For this part of the report we calculated the minimum direct gaps of 13 crystals of four elements using revTPSS in VASP, and the results are collected in the table. The structures we used were relaxed beforehand with a different method, r2SCAN. Only the mean atomic mass is not a calculated result here. It follows from the formula alone.

```
crystal              minimum direct gap (eV)  mean atomic mass (u)
CaVAsO6 (Cm)                            2.43                    29
ScAl2InN4 (P3m1)                        1.60                    34
LiAlSn2O6 (Pmm2)                        0.90                    37
MgZnCd2O4 (P3m1)                        0.16                    47
YScInN3 (I4mm)                          0.67                    48
ZnCdSn4O10 (Amm2)                       1.03                    51
Ba2TiSnO6 (Fm-3m)                       3.18                    54
KLiSn4Cl10 (I422)                       2.99                    55
Sr2HfSnO6 (Fm-3m)                       4.16                    57
Rb4ZnAsP (R3m)                          1.03                    73
Sc3AgAs2Te2 (P-4m2)                     1.11                    81
Al2Ga3InSb6 (Cm)                        0.23                    92
Y3AgAs2Te2 (P-4m2)                      1.34                    97
```

Sr2HfSnO6 comes out with the largest minimum direct gap in the table, 4.16 eV, while MgZnCd2O4 has the smallest, 0.16 eV. Knowing the mean atomic mass of a crystal in this table does not tell us much about its minimum direct gap. For the 5 crystals in the table that contain tin, the mean minimum direct gap comes to 2.45 eV. For all the others it is 1.07 eV.